Crystals that contain mercury: mean nearest-neighbour distance, density of states near the Fermi level and formation energy

The values in the table come from PBEsol calculations in VASP and give the mean nearest-neighbour distance, density of states near the Fermi level and formation energy of 13 crystals that contain mercury.

| crystal | mean nearest-neighbour distance (Å) | DOS within 0.2 eV of the Fermi level (states/eV per atom) | formation energy (eV/atom) |
|---|---|---|---|
| Mn3Hg2O5 (I4/mmm) | 2.016 | 0.38 | −1.00 |
| HgHF (P4/nmm) | 2.237 | 0.18 | −0.39 |
| Cu2HgSnTeSeS2 (Cm) | 2.400 | 0.08 | −0.24 |
| Li2Ga2HgAs (P3m1) | 2.653 | 0.19 | −0.29 |
| HgPbTeS (P3m1) | 2.715 | 0.05 | −0.23 |
| Hg3SbP (Pmm2) | 2.718 | 0.35 | 0.25 |
| HgSnS2 (R-3m) | 2.791 | 0.36 | −0.26 |
| HgPd (P4/mmm) | 2.838 | 0.27 | −0.23 |
| Au3Hg2 (C2/m) | 2.896 | 0.27 | 0.05 |
| Ca2MgHgPd (Imm2) | 2.897 | 0.57 | −0.53 |
| CdHgSb (half-Heusler) | 2.962 | 0.54 | 0.14 |
| Hg5Sb (R32) | 3.158 | 0.40 | 0.09 |
| Na3Hg (Fm-3m) | 3.285 | 0.41 | −0.13 |

Ca2MgHgPd has the highest density of states near the Fermi level in the table, 0.57 states/eV per atom, and HgPbTeS has the lowest, 0.05 states/eV per atom. The mean nearest-neighbour distance and the density of states near the Fermi level largely go together: a larger mean nearest-neighbour distance usually comes with a higher density of states near the Fermi level. HgPbTeS and Mn3Hg2O5 go against this tendency: HgPbTeS has the larger mean nearest-neighbour distance (2.715 Å against 2.016 Å), yet its density of states near the Fermi level is lower (0.05 states/eV per atom against 0.38 states/eV per atom).